Here we look at 16 manganese-doped crystals. Their substitution energy, distance to the site's neighbours, change in volume per atom and density of states near the Fermi level were calculated with r2SCAN, using the unnamed plane-wave code, and are given in the table.

| crystal | crystal structure | defect | substitution energy (eV) | mean distance to neighbours (Å) | change in volume (%) | DOS within 0.4 eV of the Fermi level (states/eV per atom) |
|---|---|---|---|---|---|---|
| CuAsS | Pnma | Mn-doped, cell of 24 atoms | -0.21 | 2.443 | 1.97 | 0.1 |
| AlNi | R-3m | Mn-doped, cell of 32 atoms | 0.46 | 2.623 | 1.05 | 0.5 |
| FeGe2 | I4/mcm | Mn-doped, cell of 24 atoms | -0.20 | 2.551 | 0.69 | 0.4 |
| TiS | WC type | Mn-doped, cell of 36 atoms | 2.04 | 2.517 | 0.46 | 0.3 |
| Al2Pt | antifluorite | Mn-doped, cell of 24 atoms | 3.55 | 2.570 | 0.34 | 0.4 |
| FePt3 | P4/mmm | Mn-doped, cell of 32 atoms | -0.89 | 2.766 | 0.26 | 0.7 |
| HfNi2Si2 | I4/mmm | Mn-doped, cell of 25 atoms | 1.07 | 2.250 | 0.25 | 0.5 |
| Ta2Ni | I4/mcm | Mn-doped, cell of 24 atoms | 1.05 | 2.580 | 0.14 | 0.9 |
| TiAlCu2 | Heusler | Mn-doped, cell of 32 atoms | 0.63 | 2.577 | -0.23 | 0.4 |
| HfTiSi2Ge2 | F222 | Mn-doped, cell of 36 atoms | 1.81 | 2.802 | -0.28 | 0.3 |
| Ti2Rh | I4/mmm | Mn-doped, cell of 27 atoms | 0.70 | 2.896 | -0.30 | 0.6 |
| Fe2As | P4/nmm | Mn-doped, cell of 24 atoms | -0.16 | 2.593 | -0.37 | 0.6 |
| VRh | P4/mmm | Mn-doped, cell of 32 atoms | 0.76 | 2.598 | -0.46 | 0.9 |
| Ru | hcp | Mn-doped, cell of 36 atoms | 0.53 | 2.645 | -0.56 | 0.8 |
| V3Si | Pm-3n | Mn-doped, cell of 32 atoms | 0.04 | 2.691 | -0.96 | 1.1 |
| Ta5W4Mo | P4/mmm | Mn-doped, cell of 40 atoms | 1.24 | 2.731 | -0.97 | 0.7 |

Of all the crystals in the table, Mn-doped CuAsS has the largest change in volume per atom (1.97 %) and Mn-doped Ta5W4Mo the smallest (-0.97 %). When we compare the change in volume per atom with the density of states near the Fermi level, we see that a larger change in volume per atom usually comes with a lower density of states near the Fermi level. This does not hold for Mn-doped AlNi and Mn-doped HfTiSi2Ge2, though: the change in volume per atom of Mn-doped AlNi is larger (1.05 % compared with -0.28 %), yet its density of states near the Fermi level is higher than that of Mn-doped HfTiSi2Ge2 (0.5 states/eV per atom compared with 0.3 states/eV per atom). For these neutral defects, the energies assume that atoms are exchanged with the pure elements.